**Net spin moments per atom across crystals that contain platinum**

Table entries give the net spin moments per atom for 11 crystals that contain platinum. These values come from r2SCAN calculations carried out in the unnamed code. The structures were not relaxed at the level used here. They were relaxed beforehand with PBEsol. Unlike the other columns, the mean atomic mass comes from the formula alone.

| crystal | structure | mean atomic mass (u) | net moment per atom (μB) |
|---|---|---|---|
| Nd2PtO4 | Fmmm | 78.22 | 0.00 |
| Co3PtSi4 | Amm2 | 60.53 | 0.24 |
| CoNi2Pd4Pt | R3m | 99.63 | 0.57 |
| CoCuPt2 | Pmmm | 128.16 | 0.67 |
| Co3Ni8Pt | C2/m | 70.12 | 1.01 |
| Mn2PtRuP2 | Pmn2_1 | 78.00 | 1.07 |
| Mn3PtRu2Sb3 | P3m1 | 103.03 | 1.11 |
| Mn2PtRuAs2 | Pmn2_1 | 92.64 | 1.16 |
| Mn2PtRuSb2 | Pmn2_1 | 108.26 | 1.27 |
| FeCo2Pt | Pmmm | 92.20 | 1.75 |
| Fe5Co4Pt | P4/mmm | 71.00 | 2.24 |

Knowing the net spin moment per atom of a crystal in this table says little about its mean atomic mass. Not all of these crystals are necessarily possible to make. Calculations of this kind cannot show this, and some crystals exist only on paper.